Crystals that contain hafnium: calculated formation energy and mean nearest-neighbour distance

The following values of formation energy and mean nearest-neighbour distance for 17 crystals that contain hafnium are calculated, not measured. The calculations used PBEsol as implemented in the unnamed plane-wave code. The mean atomic mass column is derived from the formula, not from the calculations.

```
crystal,formation energy (eV/atom),mean atomic mass (u),mean nearest-neighbour distance (Å)
Sr4ZrHfTi2O12 (Pmm2),-3.2905,45.40,2.06
HfTi2GeO8 (Pmm2),-2.7294,39.57,1.89
Mg2HfTiO6 (P4/mmm),-2.5856,37.10,2.10
Ba2HfSe4 (I4/mmm),-1.7552,109.86,2.75
Hf2Cr3N5 (I4/mmm),-1.0003,58.30,2.03
HfTiSe4 (P-4m2),-0.8970,90.37,2.60
HfTa2NbC4 (C2/m),-0.7748,85.17,2.22
Hf4Ti3IrSi8 (Pm),-0.7663,79.65,2.51
ZrHfSiGe (P4/mmm),-0.7012,92.61,2.68
Hf8Mo4CN3 (P-3m1),-0.6519,116.61,2.41
HfRuN (P3m1),-0.5626,97.86,2.13
ZrHf2NbSi4 (Pmmm),-0.5200,81.68,2.67
ZrHfW2Si4 (Pm),-0.4577,93.72,2.55
HfMn2 (P6_3/mmc),-0.2987,96.12,2.53
HfWMoC2 (R3m),-0.2415,96.46,2.14
HfW4C5 (R-3m),-0.0773,97.39,2.18
Hf3Ta (Pmm2),0.1304,179.11,2.95
```

Where the mean atomic mass is higher, the formation energy is usually higher too, although the relation is not strict. The tendency does not hold for Ba2HfSe4 and ZrHf2NbSi4. Although Ba2HfSe4 has a higher mean atomic mass (109.86 u, against 81.68 u for ZrHf2NbSi4), its formation energy of -1.7552 eV/atom is lower than the -0.5200 eV/atom of ZrHf2NbSi4. These calculations say nothing about whether every crystal listed can be made, and some of them exist only on paper.